### Crystals of space group I4/mmm: computed effective electron mass and formation energy

We calculate the effective electron mass and formation energy of 7 crystals of space group I4/mmm with PBEsol, using the unnamed code, and collect the results in the table below.

| crystal | electron mass (mₑ) | formation energy (eV/atom) |
|---|---|---|
| Sr3Al2O6 | 0.550 | -2.987 |
| K2La2Si3O10 | 0.469 | -2.801 |
| Ta2O5 | 0.393 | -2.730 |
| K4IBr2Cl | 0.330 | -1.759 |
| Na2La2Sn3O10 | 0.290 | -2.175 |
| YBiSbBrO4 | 0.234 | -2.094 |
| K5Sr2Sb3 | 0.159 | -0.609 |

- The effective electron mass and the formation energy tend to run in opposite directions: where the effective electron mass is larger, the formation energy is usually lower.
- A comparison of K4IBr2Cl and Na2La2Sn3O10 runs against this tendency. K4IBr2Cl has the larger effective electron mass of the two (0.330 mₑ against 0.290 mₑ), while its formation energy (-1.759 eV/atom) is higher than that of Na2La2Sn3O10 (-2.175 eV/atom).
- The formation energy spans from -2.987 eV/atom for Sr3Al2O6 to -0.609 eV/atom for K5Sr2Sb3.

The protocol does not test whether every crystal here can be made. Some are known only from calculations.